## Table of net spin moment per atom and Fermi velocity for crystals of space group F-43m

For 6 crystals of space group F-43m, the net spin moment per atom and Fermi velocity were calculated with LDA using SIESTA 5.4.2, and the results are collected below.

\begin{tabular}{lrr}
\hline
crystal & net moment per atom (μB) & mean Fermi velocity (×10⁵ m/s) \\
\hline
Mn2FeSb & 0.8 & 1.5 \\
InCoCuPd & 0.2 & 2.6 \\
InCoCuAu & 0.1 & 4.3 \\
Mn2CoSb & 1.0 & 1.3 \\
Mn2CoGe & 0.7 & 1.3 \\
Ni2CuAg & 0.1 & 1.6 \\
\hline
\end{tabular}

A larger net spin moment per atom tends to come with a lower Fermi velocity in this table. Mn2FeSb and Mn2CoGe go against this: Mn2FeSb has a net spin moment per atom of 0.8 μB and Mn2CoGe one of 0.7 μB, but the Fermi velocity is 1.5 ×10⁵ m/s for Mn2FeSb and 1.3 ×10⁵ m/s for Mn2CoGe, so that of Mn2FeSb is higher.